The table below lists the density, band gap and volume per atom of 18 crystals that contain silicon, calculated with HSE06 in VASP.

| crystal | density (g/cm³) | band gap (eV) | volume per atom (Å³) |
|---|---|---|---|
| SiC2N4 (Pn-3m) | 1.2 | 5.59 | 20.869 |
| Si3SnO8 (P3m1) | 2.4 | 5.22 | 19.264 |
| Si7Sn (Pmm2) | 3.0 | 0.85 | 21.570 |
| SiGe (zinc blende) | 3.9 | 1.17 | 21.344 |
| SiGe (wurtzite) | 3.9 | 0.99 | 21.311 |
| SiO2 (rutile) | 4.3 | 7.78 | 7.747 |
| TiSi (CsCl type) | 4.3 | 0.00 | 14.681 |
| Zn4SiGeO8 (I-4) | 4.9 | 4.25 | 11.863 |
| MgAg2SiTe4 (I-4) | 5.2 | 1.80 | 31.346 |
| CdCuAgSiSe4 (I-4) | 5.4 | 1.43 | 24.221 |
| Zr2HfSiC4 (P3m1) | 6.2 | 1.39 | 14.703 |
| CdAgAuSiSe4 (I-4) | 6.2 | 0.98 | 25.592 |
| CoSi (CsCl type) | 6.9 | 0.00 | 10.543 |
| TiPdSi (Pnma) | 6.9 | 0.00 | 14.549 |
| PtSi2 (fluorite) | 8.8 | 0.00 | 15.814 |
| RuSi (CsCl type) | 8.8 | 0.00 | 12.188 |
| TiPtSi (Pnma) | 10.3 | 0.00 | 14.591 |
| CoPtSi (half-Heusler) | 11.6 | 0.00 | 13.443 |

We split the table into the 3 crystals that contain oxygen and the rest. Their mean band gaps were 5.75 eV and 0.95 eV. On the whole, the density tended to be lower where the band gap was larger. Comparing MgAg2SiTe4 with Si7Sn gave an exception. MgAg2SiTe4 had a larger band gap, 1.80 eV against 0.85 eV, and still a density that was higher, 5.2 g/cm³ against 3.0 g/cm³. Likewise, Zr2HfSiC4 had a larger band gap than TiSi, 1.39 eV as opposed to 0.00 eV, while the density of Zr2HfSiC4 was higher than that of TiSi, 6.2 g/cm³ as opposed to 4.3 g/cm³.